Table of ionisation energy, electron affinity and minimum direct gap for films that contain magnesium

For 7 films that contain magnesium I calculated the ionisation energy, electron affinity and minimum direct gap with SCAN, using VASP 6.6.1, and collected the results below. Before these calculations, the structures had been relaxed with PBEsol.

\begin{tabular}{lrrrrr}
\hline
crystal & crystal structure & film & ionisation energy (eV) & electron affinity (eV) & minimum direct gap (eV) \\
\hline
MgGeAs2(010) & Pna2\_1 & 12.6 Å & 5.4 & 4.16 & 1.546 \\
Mg2AsI(11-20) & P3m1 & 6.2 Å & 5.0 & 3.80 & 1.295 \\
Mg4ZnO5(100) & C2/m & 4.3 Å & 4.5 & 3.76 & 0.805 \\
Mg2AsCl(11-20) & R3m & 4.4 Å & 5.6 & 3.54 & 2.261 \\
Mg2Si(110) & antifluorite & 4.5 Å & 3.9 & 3.12 & 0.748 \\
Mg2Ge(111) & antifluorite & 7.3 Å & 3.4 & 2.49 & 1.083 \\
Mg2OsH6(111) & Fm-3m & 7.6 Å & 5.3 & 1.66 & 3.616 \\
\hline
\end{tabular}

The minimum direct gap runs from 0.748 eV for Mg2Si(110) up to 3.616 eV for Mg2OsH6(111). On the whole, ionisation energy goes up with minimum direct gap: where the minimum direct gap is larger, the ionisation energy tends to be higher too. This does not hold for Mg2Ge(111) and Mg4ZnO5(100), though: the minimum direct gap of Mg2Ge(111) is larger (1.083 eV compared with 0.805 eV), yet its ionisation energy is lower than that of Mg4ZnO5(100) (3.4 eV compared with 4.5 eV).